Crystals of space group R-3m that contain carbon: volume per atom and density

We calculate the volume per atom and density of 10 crystals of space group R-3m that contain carbon with SevenNet-0 in SevenNet 0.13.0 and collect the values in the table below. The mean atomic mass does not come from the calculations. It follows from the formula.

| crystal | volume per atom (Å³) | density (g/cm³) | mean atomic mass (u) |
|---|---|---|---|
| Hf5CN4 | 11.85 | 13.454 | 96.0 |
| ZrHf6C7 | 12.66 | 11.679 | 89.0 |
| Ta3VC4 | 10.73 | 12.421 | 80.2 |
| NbWC2 | 10.99 | 11.365 | 75.2 |
| ZrTaC2 | 12.10 | 10.161 | 74.0 |
| ScHfC2 | 12.84 | 8.004 | 61.9 |
| Zr4WC5 | 12.54 | 8.063 | 60.9 |
| ZrNbC2 | 12.21 | 7.075 | 52.0 |
| ZrVC2 | 11.00 | 6.270 | 41.5 |
| CaCN2 | 14.86 | 2.238 | 20.0 |

The density peaks at 13.454 g/cm³ for Hf5CN4 and bottoms out at 2.238 g/cm³ for CaCN2. In most pairs of crystals, the one with the higher density also has the higher mean atomic mass. Ta3VC4 breaks the pattern relative to ZrHf6C7. Its density is higher (12.421 g/cm³ against 11.679 g/cm³), and still its mean atomic mass is lower (80.2 u against 89.0 u). The volume per atom explains the result. For ZrHf6C7 it is 12.66 Å³, for Ta3VC4 only 10.73 Å³. This difference more than makes up for the heavier atoms of ZrHf6C7, so ZrHf6C7 has the lower density. The density increases steadily along ZrVC2 6.270 g/cm³, ZrNbC2 7.075 g/cm³, ZrTaC2 10.161 g/cm³, where only one element moves down its group.